# Results for crystals that contain copper: Young's modulus and volume per atom

Calculated values of Young's modulus and volume per atom follow for 9 crystals that contain copper. Method: PET-MAD-S 1.6. Program: UPET 0.3.1.

\begin{tabular}{lrr}
\hline
crystal & Young's modulus (GPa) & volume per atom (Å³) \\
\hline
MgCuP (P4/nmm) & 122.7 & 14.9 \\
Cd2Cu4Si2Te7Se (P1) & 46.2 & 27.6 \\
InCuAu (Imma) & 58.2 & 17.4 \\
Cu4I3Cl (Cm) & 38.6 & 25.2 \\
ZnCu2PbS4 (Ama2) & 54.1 & 20.5 \\
In2CuSn (P2\_1/m) & 32.2 & 22.2 \\
CdCu (CsCl type) & 78.1 & 15.7 \\
CuPtIrRu (P3m1) & 276.3 & 13.9 \\
Cu2AgRh (Heusler) & 109.2 & 13.5 \\
\hline
\end{tabular}

On the whole, the volume per atom is smaller where the Young's modulus is higher. Cd2Cu4Si2Te7Se goes against this. Its Young's modulus is higher than that of In2CuSn (46.2 GPa against 32.2 GPa), yet its volume per atom is larger (27.6 Å³ against 22.2 Å³).